Point defects in crystals that contain indium: density of states near the Fermi level and defect formation energy

The values in the table are computed ones: the density of states near the Fermi level and defect formation energy of 10 point defects in crystals that contain indium, from PBE runs in SIESTA 5.4.2.

| crystal | crystal structure | defect | DOS within 0.4 eV of the Fermi level (states/eV per atom) | defect formation energy (eV) |
|---|---|---|---|---|
| InBiSb2Te6 | Imm2 | Te vacancy (site 5 of 6), cell of 29 atoms | 0.45 | 1.277 |
| CaAl2InAs | P3m1 | As-on-Ca antisite, cell of 30 atoms | 0.40 | 2.573 |
| In2Ag4SnSb | Pmm2 | Ag-on-Sn antisite, cell of 32 atoms | 0.36 | -0.036 |
| InPt5P | P4/mmm | In-on-P antisite, cell of 28 atoms | 0.28 | 2.211 |
| Mg4InSb | R-3m | Sb-on-In antisite, cell of 24 atoms | 0.28 | -0.230 |
| LiIn2Pt | Heusler | Li vacancy, cell of 31 atoms | 0.27 | 0.377 |
| AlInSbN | R3m | N vacancy, cell of 27 atoms | 0.24 | 0.290 |
| AgInTe2 | R3m | Te vacancy (next to 3 Ag and 1 In), cell of 27 atoms | 0.14 | 0.977 |
| GaInAsN | R3m | As-on-In antisite, cell of 28 atoms | 0.09 | 1.991 |
| InN | I4/mmm | H interstitial, −0.75% biaxial strain in the (001) plane, cell of 33 atoms | 0.05 | 0.943 |

Knowing the defect formation energy of a crystal in this table tells you little about its density of states near the Fermi level. The mean defect formation energy is 0.325 eV among the 4 crystals that contain antimony and 1.512 eV among the rest. These are neutral defects. Their energies are taken relative to the pure elements, with which atoms are exchanged.